### Calculated longitudinal speed of sound, Young's modulus, minimum optical phonon frequency and transverse speed of sound, crystals of three elements

This table holds longitudinal speed of sound, Young's modulus, minimum optical phonon frequency and transverse speed of sound of 13 crystals of three elements. None of it is measured. I calculated everything with PBEsol in the unnamed plane-wave code.

| crystal | structure | longitudinal speed of sound (km/s) | Young's modulus (GPa) | min. optical phonon at Γ (cm⁻¹) | transverse speed of sound (km/s) |
|---|---|---|---|---|---|
| Zn2TeSe | I-42d | 4.055 | 68 | 59.5 | 2.167 |
| Al4GaSb5 | I-4 | 4.540 | 75 | 71.9 | 2.558 |
| GaIn2As3 | P3m1 | 4.227 | 76 | 38.4 | 2.326 |
| Nb2AlN | R-3m | 5.748 | 92 | 103.5 | 2.191 |
| TiCoAg2 | P4mm | 4.567 | 104 | 104.1 | 2.059 |
| ScAuO2 | R-3m | 4.991 | 120 | 111.2 | 2.291 |
| ScVMo2 | P2/m | 5.643 | 141 | 125.5 | 2.604 |
| Al2CoNi | P4/mmm | 6.651 | 190 | 186.6 | 3.411 |
| Ga2InN3 | I-4m2 | 6.534 | 211 | 121.4 | 3.554 |
| MnAl2Si | P6_3/mmc | 7.981 | 222 | 155.1 | 4.601 |
| TaAl5Rh4 | P4/mmm | 6.213 | 267 | 71.8 | 3.449 |
| Ti2SiN | P6_3/mmc | 8.705 | 307 | 124.5 | 5.102 |
| VMoC | P3m1 | 7.793 | 387 | 230.7 | 4.480 |

Crystals with a higher longitudinal speed of sound mostly have a higher minimum optical phonon frequency too. One exception: TaAl5Rh4 has a higher longitudinal speed of sound than TiCoAg2, 6.213 km/s against 4.567 km/s, but its minimum optical phonon frequency is lower, 71.8 cm⁻¹ against 104.1 cm⁻¹. Ti2SiN and Al2CoNi break the tendency too. Ti2SiN has the higher longitudinal speed of sound (8.705 km/s against 6.651 km/s), yet its minimum optical phonon frequency is lower (124.5 cm⁻¹ against 186.6 cm⁻¹).